For 14 films with (11-20) faces, we calculated mean nearest-neighbour distance and density of states near the Fermi level with PBEsol as implemented in GPAW, and the results are collected below.

| crystal | crystal structure | film | mean nearest-neighbour distance (Å) | DOS within 0.2 eV of the Fermi level (states/eV per atom) |
|---|---|---|---|---|
| GaIn2Te2Se(11-20) | P3m1 | 8.4 Å | 2.74 | 0.235 |
| Al5As3P2(11-20) | – | 9 Å, P at the surface | 2.48 | 0.278 |
| Si2GeC(11-20) | R3m | 8.4 Å | 2.02 | 0.285 |
| WSiC2(11-20) | P3m1 | 6.2 Å | 1.88 | 0.286 |
| AlCu(11-20) | WC type | 12.4 Å | 2.51 | 0.299 |
| AlB2(11-20) | P6/mmm | 4.5 Å | 1.91 | 0.320 |
| CdAu(11-20) | WC type | 9.1 Å | 2.79 | 0.329 |
| AgInTe2(11-20) | R-3m | 8.4 Å | 2.81 | 0.340 |
| Ca6Mg4N5(11-20) | – | 9 Å, Mg at the surface | 2.15 | 0.357 |
| AlCuAg(11-20) | P3m1 | 5.6 Å | 2.50 | 0.385 |
| WN(11-20) | WC type | 7.1 Å | 2.12 | 0.606 |
| PtTe2(11-20) | CdI2 type | 8.1 Å | 2.61 | 0.641 |
| NbS(11-20) | WC type | 9.8 Å | 2.47 | 0.778 |
| TaWN2(11-20) | P-6m2 | 4.3 Å | 2.09 | 0.945 |

Sorting the table by mean nearest-neighbour distance does not bring the density of states near the Fermi level into any clear order. Compare AlCuAg(11-20) and NbS(11-20): almost equal in mean nearest-neighbour distance (2.50 Å against 2.47 Å), but well apart in density of states near the Fermi level (0.385 states/eV per atom against 0.778 states/eV per atom).